Here we have 19 point defects in crystals that contain silver, and the table gives their change in volume per atom, density of states near the Fermi level and distance to the site's neighbours as we calculate them with r2SCAN in GPAW 26.7.0.

```
crystal     crystal structure                      defect  change in volume (%)  DOS within 0.4 eV of the Fermi level (states/eV per atom)  mean distance to neighbours (Å)
TiAg                   P4/nmm                      25% In                 2.885                                                      0.600                           2.9618
Ag2F                CdI2 type                      25% Na                 2.864                                                      0.110                           2.1439
NiAg2Sn                P4/nmm                      25% Cd                 2.516                                                      0.381                           2.9370
Mg4CdAg5               P4/mmm                      25% In                 2.325                                                      0.246                           2.9685
Cu3Ag                    C2/m                    8.33% Pd                 1.876                                                      0.280                           2.6719
SrAg4Sb2                 R-3m                      25% Cd                 1.681                                                      0.218                           3.1774
Ag3Sb                    Pmm2                    16.7% Mg                 1.414                                                      0.285                           3.0341
Al6CoCu2Ag               P3m1  Pt-doped, cell of 30 atoms                 1.062                                                      0.199                           2.6812
Hf2Ag                  I4/mmm                      25% Sc                 0.362                                                      0.610                           3.0871
CsAgF3                 I4/mcm                     16.7% O                -0.236                                                      0.599                           1.9883
Al3Ag                    Cmmm  Pd-doped, cell of 32 atoms                -0.997                                                      0.351                           2.8013
SrAg2                    Imma                      25% La                -1.016                                                      0.488                           3.5509
Li2AgSn                 F-43m  Pd-doped, cell of 32 atoms                -1.204                                                      0.266                           2.7698
CdAg                CsCl type                      25% Li                -1.265                                                      0.248                           2.8838
SrGaAg2                  R-3m                      25% Ca                -2.006                                                      0.443                           3.4882
Ag                        fcc                    12.5% Pt                -2.058                                                      0.246                           2.8835
AgO                  P4_2/mmc                       25% N                -2.232                                                      0.402                           2.0859
AgPt                     R-3m                      25% Li                -3.000                                                      0.388                           2.8059
CuAgSn                 I4/mmm                      25% Zn                -3.998                                                      0.334                           2.7577
```

Of all these crystals, Ag2F with 25% Na shows the lowest density of states near the Fermi level at 0.110 states/eV per atom, while Hf2Ag with 25% Sc reaches 0.610 states/eV per atom, the highest density of states near the Fermi level here. Knowing the density of states near the Fermi level of a crystal here tells us little about its distance to the site's neighbours.